For 8 point defects in crystals that contain germanium I give here the distance to the site's neighbours, density of states near the Fermi level and change in volume per atom. The values come from my own calculations with r2SCAN+D3(BJ), run in the unnamed plane-wave code.

| crystal | crystal structure | defect | mean distance to neighbours (Å) | DOS within 0.4 eV of the Fermi level (states/eV per atom) | change in volume (%) |
|---|---|---|---|---|---|
| Mo3Ge | Pm-3n | 16.7% W | 2.856 | 0.5 | 0.3 |
| Si4GeC3 | P-43m | Ga-doped, cell of 64 atoms | 2.136 | 0.1 | 0.3 |
| Ti2SiGe | Pmmm | Al-doped, −1.2% biaxial strain in the (100) plane, cell of 32 atoms | 2.744 | 0.6 | 0.4 |
| BaMgAgGe2 | I-4m2 | In-doped, cell of 45 atoms | 2.810 | 0.3 | 1.1 |
| Sc5Ge3 | P6_3/mcm | Sn-doped, cell of 32 atoms | 3.036 | 0.6 | 1.4 |
| Si2GeC | Pmn2_1 | 12.5% B | 2.029 | 0.1 | 1.7 |
| GeSeS | P-3m1 | 12.5% In | 2.648 | 0.2 | 1.8 |
| TiSiGe | Fdd2 | 25% Zr | 2.791 | 0.3 | 4.5 |

On the whole, the distance to the site's neighbours is larger where the density of states near the Fermi level is higher. The tendency does not hold for Al-doped Ti2SiGe and In-doped BaMgAgGe2: with 0.6 states/eV per atom the density of states near the Fermi level of Al-doped Ti2SiGe is higher than the 0.3 states/eV per atom of In-doped BaMgAgGe2, while the distance to the site's neighbours of Al-doped Ti2SiGe, 2.744 Å, is smaller than that of In-doped BaMgAgGe2, 2.810 Å.